Calculations with UPET at the PET-OMat-S level yielded the density, formation energy and mean nearest-neighbour distance reported below for 15 crystals that contain yttrium.

```
crystal              density (g/cm³)  formation energy (eV/atom)  mean nearest-neighbour distance (Å)
YScAl2N4 (P4/mmm)               4.50                       −1.23                               2.1531
YRu2P2 (I4/mmm)                 7.47                       −1.04                               2.5021
YPt2Si2 (P4/nmm)               10.24                       −1.10                               2.5733
Y3AlInN5 (Cm)                   5.86                       −1.14                               2.1568
Y4Mg2Ni2CuAg (Amm2)             5.30                       −0.35                               2.7905
YFe2Si2 (I4/mmm)                5.72                       −0.68                               2.4278
YAl5N6 (P3m1)                   3.62                       −1.35                               1.9314
YAgSi (P-62m)                   6.18                       −0.61                               2.7843
ErYGaCd (F-43m)                 7.53                       −0.46                               3.1539
LiYS2 (I-42d)                   2.58                       −1.68                               2.5358
Y3Sc4GaN8 (Pm)                  5.15                       −1.59                               2.2325
YGaAu (P6_3/mmc)                9.33                       −0.81                               2.8004
Y3Sc4AlN8 (Pm)                  4.86                       −1.71                               2.2238
YRu3Si2 (P6/mmm)                7.67                       −0.64                               2.5562
Y2Sc3AlN6 (C2/m)                4.82                       −1.66                               2.2226
```

The mean nearest-neighbour distance and the density tend to increase together, so that crystals whose mean nearest-neighbour distance is larger mostly show a higher density. Not all pairs follow the trend. For LiYS2, the mean nearest-neighbour distance is larger than for Y3AlInN5 (2.5358 Å against 2.1568 Å), while the density of LiYS2 (2.58 g/cm³) is lower than that of Y3AlInN5 (5.86 g/cm³).

Calculations of this kind do not show whether all of these crystals can be made, and some of them exist only on paper.